**Calculated change in volume per atom and maximum atomic spin moment for point defects in crystals that contain sulfur**

We now look at 9 point defects in crystals that contain sulfur. Their change in volume per atom and maximum atomic spin moment, as given below, come from r2SCAN calculations carried out in the unnamed plane-wave code.

\begin{tabular}{lrrrr}
\hline
crystal & crystal structure & defect & change in volume (\%) & max. spin moment of an atom (μB) \\
\hline
MgHgS2 & Cm & Au-doped, cell of 32 atoms & -0.011 & 0.258 \\
Mg2CdSeS2 & Cmc2\_1 & Au-doped, cell of 36 atoms & 0.010 & 0.252 \\
ZnGa2S4 & P-42m & Au-doped, cell of 28 atoms & 1.483 & 0.213 \\
Li2S & antifluorite & Zn-doped, cell of 48 atoms & 1.514 & 0.246 \\
KAuS & Cmcm & P-doped, cell of 24 atoms & 0.617 & 0.297 \\
Cu3PS4 & Pmn2\_1 & Sb-doped, cell of 32 atoms & 2.775 & 0.181 \\
ZnS & P6\_3mc & V-doped, cell of 48 atoms & 0.402 & 2.389 \\
BaLaAlS4 & P2\_1/m & Zr-doped, cell of 28 atoms & -1.683 & 0.538 \\
MgZnCd2TeS3 & Pm & Tl-doped, cell of 32 atoms & 1.613 & 0.165 \\
\hline
\end{tabular}

There is a general tendency for the maximum atomic spin moment to be smaller in crystals whose change in volume per atom is larger. An exception appears with P-doped KAuS and Au-doped Mg2CdSeS2. The maximum atomic spin moment of P-doped KAuS is larger (0.297 μB, against 0.252 μB for Au-doped Mg2CdSeS2), even though P-doped KAuS has the larger change in volume per atom (0.617 %, against 0.010 %).

Likewise, V-doped ZnS and Au-doped MgHgS2 do not follow the tendency. With 0.402 %, the change in volume per atom of V-doped ZnS is larger than the -0.011 % of Au-doped MgHgS2, but its maximum atomic spin moment of 2.389 μB is larger than the 0.258 μB found for Au-doped MgHgS2. If we separate out the 3 crystals that contain zinc, their maximum atomic spin moment averages 0.922 μB. For the rest, the average is 0.295 μB. The largest maximum atomic spin moment in the table belongs to V-doped ZnS (2.389 μB). The smallest maximum atomic spin moment belongs to Tl-doped MgZnCd2TeS3 (0.165 μB).